**Calculated maximum zone-centre phonon frequency without LO shift, elastic constant C33 and Poisson's ratio of crystals of space group R-3m**

The table lists the maximum zone-centre phonon frequency without LO shift, elastic constant C33 and Poisson's ratio of 12 crystals of space group R-3m, calculated with PET-OMat-S in UPET.

```json
[
  {"crystal": "Mn2TeS", "max. phonon at Γ, no LO shift (cm⁻¹)": 233.11, "C33 (GPa)": 107.5, "Poisson's ratio": 0.228},
  {"crystal": "Al4NiRhRu2", "max. phonon at Γ, no LO shift (cm⁻¹)": 344.86, "C33 (GPa)": 343.0, "Poisson's ratio": 0.255},
  {"crystal": "SnPbSe2", "max. phonon at Γ, no LO shift (cm⁻¹)": 136.20, "C33 (GPa)": 63.7, "Poisson's ratio": 0.285},
  {"crystal": "CoNi2Cu", "max. phonon at Γ, no LO shift (cm⁻¹)": 288.64, "C33 (GPa)": 337.3, "Poisson's ratio": 0.304},
  {"crystal": "Sn2PN", "max. phonon at Γ, no LO shift (cm⁻¹)": 238.96, "C33 (GPa)": 145.2, "Poisson's ratio": 0.306},
  {"crystal": "AlNiCu2", "max. phonon at Γ, no LO shift (cm⁻¹)": 332.78, "C33 (GPa)": 256.1, "Poisson's ratio": 0.331},
  {"crystal": "SnSb2Te2Se2", "max. phonon at Γ, no LO shift (cm⁻¹)": 168.94, "C33 (GPa)": 69.0, "Poisson's ratio": 0.344},
  {"crystal": "Hf5GeN8", "max. phonon at Γ, no LO shift (cm⁻¹)": 807.94, "C33 (GPa)": 313.3, "Poisson's ratio": 0.345},
  {"crystal": "Hf2NiRuSi2", "max. phonon at Γ, no LO shift (cm⁻¹)": 287.16, "C33 (GPa)": 209.2, "Poisson's ratio": 0.353},
  {"crystal": "In2TeS", "max. phonon at Γ, no LO shift (cm⁻¹)": 117.91, "C33 (GPa)": 54.3, "Poisson's ratio": 0.375},
  {"crystal": "Al8Ge5B", "max. phonon at Γ, no LO shift (cm⁻¹)": 344.69, "C33 (GPa)": 105.9, "Poisson's ratio": 0.389},
  {"crystal": "Al2Cu5Rh", "max. phonon at Γ, no LO shift (cm⁻¹)": 293.77, "C33 (GPa)": 275.1, "Poisson's ratio": 0.400}
]
```

- A higher maximum zone-centre phonon frequency without LO shift is mostly accompanied by a higher elastic constant C33 in this table.
- Al8Ge5B and CoNi2Cu do not follow this trend. Al8Ge5B has the higher maximum zone-centre phonon frequency without LO shift (344.69 cm⁻¹ against 288.64 cm⁻¹), but its elastic constant C33 is lower (105.9 GPa against 337.3 GPa).
- For the 3 crystals that contain tellurium, the mean maximum zone-centre phonon frequency without LO shift is 173.32 cm⁻¹. For the remaining crystals it is 341.67 cm⁻¹.
- The highest maximum zone-centre phonon frequency without LO shift in the table is found for Hf5GeN8, with 807.94 cm⁻¹. The lowest maximum zone-centre phonon frequency without LO shift is that of In2TeS, with 117.91 cm⁻¹.